### Computed gap between filled and empty levels and maximum atomic spin moment of point defects in crystals that contain lithium

Using VASP with HSEsol, I obtained gap between filled and empty levels and maximum atomic spin moment for 6 point defects in crystals that contain lithium. These are listed in the table. All structures used here had first been relaxed with r2SCAN.

| crystal | crystal structure | defect | gap between filled and empty levels (eV) | max. spin moment of an atom (μB) |
|---|---|---|---|---|
| LiIO3 | P6_3 | Co-doped, cell of 30 atoms | 1.12 | 1.934 |
| LiO | P6_3/mmc | 25% As | 0.00 | 0.441 |
| Li2PtH4 | I4/mmm | H vacancy, cell of 27 atoms | 0.93 | 0.339 |
| Li3NbS4 | P-43m | 25% As | 0.00 | 0.333 |
| Li3AlH6 | R-3 | Ge-doped, cell of 40 atoms | 0.44 | 0.235 |
| Li3BN2 | P4_2/mnm | Si-doped, cell of 24 atoms | 1.21 | 0.148 |

I see no clear relation between the maximum atomic spin moment and the gap between filled and empty levels in this table.